We calculated the formation energy, minimum direct gap and volume per atom of 18 crystals that contain oxygen. The calculations used r2SCAN and were run in VASP. The calculations do not give the mean atomic mass. It is derived from the formula of each crystal.

```
crystal    structure  formation energy (eV/atom)  minimum direct gap (eV)  volume per atom (Å³)  mean atomic mass (u)
InAu2BiO4      P-3m1                      -0.933                     1.69                16.514                  97.7
Sc2TaN3O        Immm                      -1.743                     0.46                12.654                  47.0
LaInAu2O4       C2/m                      -1.751                     1.83                17.152                  89.0
NaCdCO3F       P-6m2                      -1.855                     2.89                13.134                  30.6
ZnGa4CdO8      F-43m                      -1.947                     2.64                10.981                  41.8
Ta2Pb3O8          C2                      -2.224                     3.62                15.349                  85.5
Ti2Sb2O7       Fd-3m                      -2.318                     2.20                12.001                  41.0
NaBO2          I-42d                      -2.403                     7.33                 8.440                  16.4
ZrGeO3          Amm2                      -2.531                     3.36                14.176                  42.4
TaPO5           C2/c                      -2.836                     4.14                12.673                  41.7
SiO2            C2/m                      -2.862                     6.89                 8.164                  20.0
CsLuTi2O6       Amm2                      -3.142                     3.39                12.757                  50.0
Lu2AlGaO6         Cm                      -3.144                     3.88                11.743                  54.3
KLaHf2O6        Amm2                      -3.649                     4.33                13.735                  63.1
LuSc2AlO6         R3                      -3.695                     5.10                11.181                  38.8
Y2ScAlO6       P-6m2                      -3.729                     3.59                12.689                  34.6
LaLuYScO6         R3                      -3.768                     4.42                15.895                  54.4
YScO3           R-3c                      -3.805                     4.40                12.525                  36.4
```

Crystals with a larger volume per atom mostly have a higher mean atomic mass as well. An exception to the trend: NaCdCO3F has a larger volume per atom than Lu2AlGaO6 (13.134 Å³ against 11.743 Å³), but a lower mean atomic mass (30.6 u against 54.3 u).

Likewise, Y2ScAlO6 and ZnGa4CdO8 run against the tendency. For Y2ScAlO6, the volume per atom is 12.689 Å³ and the mean atomic mass is 34.6 u. For ZnGa4CdO8, the values are 10.981 Å³ and 41.8 u. So Y2ScAlO6 has the larger volume per atom but the lower mean atomic mass. LaInAu2O4 has the largest volume per atom in the table, 17.152 Å³. SiO2 has the smallest, 8.164 Å³.